The values below are calculated with RPBE in GPAW 26.7.0 and cover the electron affinity, ionisation energy and minimum direct gap of 7 films with (10-10) faces. All crystal structures are relaxed beforehand with PBEsol.

```
crystal            crystal structure              film  electron affinity (eV)  ionisation energy (eV)  minimum direct gap (eV)
CdSe(10-10)                 wurtzite            11.2 Å                     4.3                     5.6                    1.294
InAs(10-10)                 wurtzite             3.7 Å                     3.2                     4.8                    1.714
SnO2(10-10)                   P3_121            10.6 Å                     6.0                     7.3                    1.315
SiC(10-10)                  wurtzite  10.7 Å, H-capped                     2.1                     4.9                    3.069
Sc2GaN3(10-10)                 P-3m1            10.8 Å                     3.0                     4.1                    1.315
AlGa3In2N6(10-10)               P31m            14.8 Å                     3.9                     5.3                    1.344
GaN(10-10)                  wurtzite             5.5 Å                     3.6                     5.6                    2.122
```

The electron affinity mostly increases along with the ionisation energy: a higher ionisation energy usually comes with a larger electron affinity. Compared with InAs(10-10), SiC(10-10) has a higher ionisation energy (4.9 eV against 4.8 eV) but a smaller electron affinity (2.1 eV against 3.2 eV), contrary to the trend. Of all crystals listed, SnO2(10-10) shows the highest ionisation energy, at 7.3 eV, while Sc2GaN3(10-10) shows the lowest, at 4.1 eV.